The table lists the net spin moments per atom of 11 crystals of three elements, calculated with PBEsol in VASP. The column of mean atomic mass is obtained directly from the composition.

<table>
<tr><th>crystal</th><th>structure</th><th>net moment per atom (μB)</th><th>mean atomic mass (u)</th></tr>
<tr><td>VMnB</td><td>Fmmm</td><td>0.135</td><td>38.9</td></tr>
<tr><td>Fe3Co5Pt8</td><td>Amm2</td><td>1.292</td><td>126.4</td></tr>
<tr><td>GdMgGa</td><td>P-62m</td><td>2.344</td><td>83.8</td></tr>
<tr><td>CuMoF6</td><td>R-3</td><td>0.125</td><td>34.2</td></tr>
<tr><td>LaNd3S4</td><td>Pm-3m</td><td>1.358</td><td>87.5</td></tr>
<tr><td>Co2RhRu</td><td>P2/m</td><td>1.071</td><td>80.5</td></tr>
<tr><td>BiFeO3</td><td>C2/m</td><td>0.638</td><td>62.6</td></tr>
<tr><td>CuPbF6</td><td>P-1</td><td>0.125</td><td>48.1</td></tr>
<tr><td>BaCoO2</td><td>P3_121</td><td>0.750</td><td>57.1</td></tr>
<tr><td>ZrNiO3</td><td>R3c</td><td>0.000</td><td>39.6</td></tr>
<tr><td>CrTlF3</td><td>cubic perovskite</td><td>0.800</td><td>62.7</td></tr>
</table>

Extremes of net spin moment per atom: maximum 2.344 μB (GdMgGa), minimum 0.000 μB (ZrNiO3). The table shows a broad positive relation between net spin moment per atom and mean atomic mass: a larger net spin moment per atom usually accompanies a higher mean atomic mass. Counter to this, GdMgGa combines a larger net spin moment per atom than Fe3Co5Pt8 (2.344 μB against 1.292 μB) with a lower mean atomic mass (83.8 u against 126.4 u).